A comparison of mean nearest-neighbour distance, work function and density of states near the Fermi level across sheets that contain bismuth

Using PBE in GPAW 26.7.0, I worked out the mean nearest-neighbour distance, work function and density of states near the Fermi level for 7 sheets that contain bismuth, and these calculated values make up the table below.

```
crystal,mean nearest-neighbour distance (Å),work function (eV),DOS within 0.2 eV of the Fermi level (states/eV per atom)
TaBiSe2S2,2.5893,5.639,0.2
TaBiSe4,2.6391,5.511,0.3
Bi3Se4,2.9265,4.583,0.3
ZrHfBi2Br2,2.8451,4.256,0.5
HfBiCl,2.7969,3.909,0.6
FeBiSbTe4,2.9379,4.415,0.6
ZrTiBi2Br2,2.7597,4.392,0.6
```

Broadly speaking, the density of states near the Fermi level falls as the work function rises, though there are some exceptions. FeBiSbTe4 and ZrHfBi2Br2 are a case where the tendency fails, since FeBiSbTe4 has the larger work function (4.415 eV compared with 4.256 eV) but a density of states near the Fermi level that is higher (0.6 states/eV per atom compared with 0.5 states/eV per atom). Looking at the work function, the two ends of the range are TaBiSe2S2 at 5.639 eV and HfBiCl at 3.909 eV. The mean work function is 5.244 eV for the 3 crystals that contain selenium and 4.243 eV for all the others.